# How sheets that contain oxygen compare: ionisation energy, electron affinity and minimum direct gap

Here are 7 sheets that contain oxygen with their ionisation energy, electron affinity and minimum direct gap. None of these numbers were measured. They come from r2SCAN calculations run in VASP. Before these calculations, the structures had been relaxed with r2SCAN+D3(BJ).

```
crystal,form,ionisation energy (eV),electron affinity (eV),minimum direct gap (eV)
ZnCdH4O4,single layer,4.308,1.459,2.849
SnO,2 layers,4.686,3.456,2.562
PbO,3 layers,4.901,2.270,2.905
PtO2,2 layers,7.277,5.459,2.376
BiBrO,3 layers,7.430,4.808,2.929
AlClO,3 layers,8.222,1.373,7.071
SnO2,3 layers,8.644,5.812,3.071
```

At the top for minimum direct gap stands AlClO, with 7.071 eV. At the bottom stands PtO2, with 2.376 eV. As a rule, the ionisation energy goes up with the minimum direct gap. It is a tendency, not a law. ZnCdH4O4 and PtO2 go against the trend. The minimum direct gap is 2.849 eV for ZnCdH4O4 and 2.376 eV for PtO2. But the ionisation energy is 4.308 eV for ZnCdH4O4 and 7.277 eV for PtO2, so it is lower for ZnCdH4O4. Compare PbO and BiBrO. Their minimum direct gap barely differs: 2.905 eV against 2.929 eV. Their ionisation energy does: 4.901 eV against 7.430 eV.